**Crystals of space group P2: calculated lattice parameter c, density of states near the Fermi level and volume per atom**

The table below gives the lattice parameter c, density of states near the Fermi level and volume per atom for 6 crystals of space group P2, all of them calculated with PBE in VASP. The present results do not establish that every crystal considered here can be synthesized. Some of them are known only from calculations.

| crystal | c (Å) | DOS within 0.2 eV of the Fermi level (states/eV per atom) | volume per atom (Å³) |
|---|---|---|---|
| NiPt | 4.630 | 1.563 | 13.49 |
| NbVMoSi6 | 4.682 | 0.412 | 13.72 |
| TiVMoSi6 | 4.667 | 0.403 | 13.49 |
| NbVWSi6 | 4.689 | 0.378 | 13.74 |
| HfVMoSi6 | 4.751 | 0.352 | 14.20 |
| TiNbVSi6 | 4.714 | 0.304 | 13.92 |

- I observe a general tendency for the lattice parameter c to be smaller in crystals whose density of states near the Fermi level is higher, with some exceptions.
- This does not hold for NbVMoSi6 and TiVMoSi6. Although NbVMoSi6 has the higher density of states near the Fermi level (0.412 states/eV per atom against 0.403 states/eV per atom), its lattice parameter c (4.682 Å) is larger than that of TiVMoSi6 (4.667 Å).
- Of the crystals in the table, NiPt has the highest density of states near the Fermi level, 1.563 states/eV per atom, and TiNbVSi6 has the lowest, 0.304 states/eV per atom.